**Substitution energy, distance to the site's neighbours, change in volume per atom and density of states near the Fermi level of tantalum-doped crystals**

For 8 tantalum-doped crystals, the table gives the substitution energy, distance to the site's neighbours, change in volume per atom and density of states near the Fermi level as calculated with PBEsol in the unnamed code.

| crystal | crystal structure | defect | substitution energy (eV) | mean distance to neighbours (Å) | change in volume (%) | DOS within 0.4 eV of the Fermi level (states/eV per atom) |
|---|---|---|---|---|---|---|
| PaN | rock salt | Ta-doped, cell of 54 atoms | 1.363 | 2.273 | -1.3 | 0.83 |
| ZrVN2 | P-3m1 | Ta-doped, −4.5% biaxial strain in the (0001) plane, cell of 36 atoms | 0.183 | 2.237 | -0.3 | 0.52 |
| Au5Sn | R32 | Ta-doped, cell of 24 atoms | 0.410 | 2.905 | 0.2 | 0.35 |
| Ti8C5 | R-3m | Ta-doped, cell of 26 atoms | 0.223 | 2.127 | 0.3 | 0.46 |
| NbN | WC type | Ta-doped, cell of 36 atoms | -0.022 | 2.205 | 0.0 | 0.15 |
| TiAg | P4/nmm | Ta-doped, cell of 32 atoms | 0.476 | 2.859 | 0.2 | 0.62 |
| IrO2 | P4_2/mnm | Ta-doped, cell of 24 atoms | -5.747 | 1.978 | 1.8 | 0.40 |
| V3Pt | Pm-3n | Ta-doped, cell of 32 atoms | 0.204 | 2.808 | 1.2 | 1.22 |

Of all the crystals listed, Ta-doped Au5Sn has the largest distance to the site's neighbours (2.905 Å) and Ta-doped IrO2 the smallest (1.978 Å). On the whole, the distance to the site's neighbours is larger where the substitution energy is higher. Ta-doped PaN goes against this tendency. Its substitution energy is higher than that of Ta-doped Au5Sn (1.363 eV against 0.410 eV), yet its distance to the site's neighbours, 2.273 Å, is smaller than the 2.905 Å of Ta-doped Au5Sn. For the defect energies, atoms are taken from or given to the pure elements, and the defects carry no charge.